### Mean nearest-neighbour distance, effective electron mass and formation energy for a set of crystals that contain germanium

The mean nearest-neighbour distance, effective electron mass and formation energy given here for 6 crystals that contain germanium came from MS1 calculations run in VASP 6.6.1. The mean atomic mass was worked out from the formula and was not part of the computed results.

```
crystal,structure,mean atomic mass (u),mean nearest-neighbour distance (Å),electron mass (mₑ),formation energy (eV/atom)
MgGeN2,I-42d,31.24,1.920,0.242,-0.6279
Cd2SiGeP4,I-4,56.18,2.347,0.266,-0.1606
BeGeN2,I-42d,27.41,1.791,0.377,-0.7026
SiGe3N4O2,P1,33.40,1.729,0.366,-0.8855
Zr2HfGeS8,C222,57.50,2.455,0.583,-1.1249
Al2GeSe,I-42d,51.39,2.468,0.347,-0.4214
```

Where the effective electron mass was larger, the formation energy was mostly lower. Not every pair followed it. Cd2SiGeP4 had a larger effective electron mass than MgGeN2 (0.266 mₑ against 0.242 mₑ), but a formation energy of −0.1606 eV/atom, which was higher than the −0.6279 eV/atom of MgGeN2. Cd2SiGeP4 came out with the highest formation energy (−0.1606 eV/atom), while Zr2HfGeS8 had the lowest (−1.1249 eV/atom).